Computed minimum optical phonon frequency, maximum zone-centre phonon frequency without LO shift and density of crystals of space group P-6m2

The table below contains 11 crystals of space group P-6m2. For each of them it gives the minimum optical phonon frequency, maximum zone-centre phonon frequency without LO shift and density, which were calculated with r2SCAN using the unnamed code.

| crystal | min. optical phonon at Γ (cm⁻¹) | max. phonon at Γ, no LO shift (cm⁻¹) | density (g/cm³) |
|---|---|---|---|
| W2MoC3 | 150.92 | 724 | 13.309 |
| TaW2C3 | 122.73 | 717 | 15.062 |
| Ta2MoN3 | 120.11 | 605 | 13.097 |
| NbRuGe | 117.97 | 268 | 9.615 |
| TaRuGe | 115.39 | 274 | 12.867 |
| ZrNb2MoN4 | 105.47 | 640 | 8.250 |
| VRuGe | 82.34 | 292 | 8.909 |
| SrPtSb | 74.81 | 186 | 8.297 |
| Mg4Se3S | 71.92 | 290 | 3.202 |
| ScGa3C3 | 63.36 | 609 | 4.937 |
| Al2InCuO4 | 61.96 | 822 | 5.685 |

The maximum zone-centre phonon frequency without LO shift ranges from 186 cm⁻¹ for SrPtSb to 822 cm⁻¹ for Al2InCuO4. In this table, the density and the maximum zone-centre phonon frequency without LO shift show no clear relation to each other.